We report here the density and band gap of 10 crystals that contain lithium, as calculated at the PBEsol level in VASP.

| crystal | structure | density (g/cm³) | band gap (eV) |
|---|---|---|---|
| Na2Li2VInO6 | Cm | 3.099 | 2.54 |
| KLi4NbO5 | P-1 | 3.351 | 4.02 |
| Li2NiO2 | Immm | 3.781 | 0.51 |
| K2Li2HfTiN4 | I-42m | 3.889 | 2.06 |
| LiInF4 | Pbcn | 4.699 | 4.14 |
| LiSbSe2 | I4_1/amd | 5.317 | 0.00 |
| Li2CuAgF4 | P-6m2 | 5.400 | 0.00 |
| LiMgAgSn | F-43m | 5.847 | 0.00 |
| LiNbAgBiO6 | R3 | 7.032 | 0.28 |
| Li4GaAu2As | R3m | 7.972 | 0.00 |

Values of the density range from 3.099 g/cm³ for Na2Li2VInO6 to 7.972 g/cm³ for Li4GaAu2As. The band gap broadly decreases as the density increases across the table. LiNbAgBiO6 and LiSbSe2 depart from this pattern: with 7.032 g/cm³ against 5.317 g/cm³, LiNbAgBiO6 has the higher density, yet its band gap of 0.28 eV is larger than the 0.00 eV found for LiSbSe2. Of the crystals in the table, 3 contain silver. Their mean density is 6.093 g/cm³, whereas the remaining crystals average 4.587 g/cm³.